The table lists 13 antimony-doped crystals with their change in volume per atom, distance to the site's neighbours and substitution energy, calculated with PET-OMat-S in UPET 0.3.1.

```
crystal      crystal structure                      defect  change in volume (%)  mean distance to neighbours (Å)  substitution energy (eV)
Nb3Ge                    Pm-3n  Sb-doped, cell of 32 atoms                 1.159                           2.9542                       0.2
TiSi                      Cmmm  Sb-doped, cell of 32 atoms                 3.430                           2.8987                       1.0
Si5Ge8Sn3                 Pmm2  Sb-doped, cell of 32 atoms                 2.335                           2.6947                       0.4
Al5In2As4P3                R3m  Sb-doped, cell of 42 atoms                 1.183                           2.6792                       0.7
Pt4SiGe                   C2/m  Sb-doped, cell of 24 atoms                 3.392                           2.6638                       1.8
Al5In3P8                    Cm  Sb-doped, cell of 32 atoms                 2.322                           2.6430                       1.1
GaCu2Bi                  P-6m2  Sb-doped, cell of 32 atoms                -0.842                           2.6391                      -0.4
Co                         fcc  Sb-doped, cell of 27 atoms                 3.041                           2.6016                       0.5
MgAl2O4                 spinel  Sb-doped, cell of 28 atoms                 5.297                           2.1820                       7.5
Si3N4                     P31c  Sb-doped, cell of 28 atoms                 4.712                           2.0119                       6.3
SiO2                  P4_32_12  Sb-doped, cell of 24 atoms                 6.780                           1.9933                       6.0
LiInSi2O6                 C2/c  Sb-doped, cell of 40 atoms                 2.641                           1.9837                       6.1
LaAsO4                  I4_1/a  Sb-doped, cell of 60 atoms                 0.853                           1.9060                       0.4
```

Crystals with a larger change in volume per atom mostly have a higher substitution energy as well. The tendency does not hold for Sb-doped TiSi and Sb-doped LiInSi2O6. Although Sb-doped TiSi has the larger change in volume per atom, 3.430 % compared with 2.641 %, its substitution energy of 1.0 eV is lower than the 6.1 eV of Sb-doped LiInSi2O6. A mean substitution energy of 5.0 eV holds for the 4 crystals that contain oxygen, against 1.3 eV for the rest. The highest substitution energy belongs to Sb-doped MgAl2O4, at 7.5 eV. The lowest belongs to Sb-doped GaCu2Bi, at -0.4 eV.

Each defect energy is for a neutral defect, with the pure elements as the source and sink of atoms.